Change in volume per atom and distance to the site's neighbours of point defects in crystals that contain silicon

In this exercise we look at 15 point defects in crystals that contain silicon. Their change in volume per atom and distance to the site's neighbours were calculated with PET-OMat-S, using UPET, and are listed in the table.

```
crystal      crystal structure                                            defect  change in volume (%)  mean distance to neighbours (Å)
ZrSiO4                      C2                                          16.7% Ga                  1.15                            1.863
Si3Ge2Sn2C3               P3m1                         P-doped, cell of 30 atoms                 -2.89                            1.871
Si5SnC6                     Cm                        Ga-doped, cell of 24 atoms                  1.79                            2.018
Si2GeN4                     Pm                         S-doped, cell of 28 atoms                  2.23                            2.197
VCoNiSi3                   R3m                                          14.3% Ru                  1.54                            2.421
SiGePbC                   P3m1  25% As, −2.4% biaxial strain in the (0001) plane                  3.14                            2.502
Si3Ge                    P-6m2                        In-doped, cell of 32 atoms                  2.07                            2.547
CoSi2                 fluorite                                            25% Cd                 14.52                            2.556
Co3PdSi3Ge                  R3                                          16.7% Al                  5.71                            2.692
NbWSi4                    C2/m                                          8.33% Ga                  1.19                            2.693
HfSi                      Pnma                                          12.5% Nb                 -1.29                            2.728
TiPdSi2                 Pmn2_1                        Al-doped, cell of 32 atoms                  0.38                            2.729
Ni3PdSi2Ge2                 Pm                                          12.5% Bi                  3.06                            2.760
Si                    I4_1/amd                        Bi-doped, cell of 32 atoms                  5.86                            2.928
ZrCo2Si2                I4/mmm                        Na-doped, cell of 25 atoms                  1.07                            2.996
```

Comparing the distance to the site's neighbours with the change in volume per atom does not reveal any clear pattern here. For the change in volume per atom, the extremes are CoSi2 with 25% Cd at 14.52 % and P-doped Si3Ge2Sn2C3 at -2.89 %.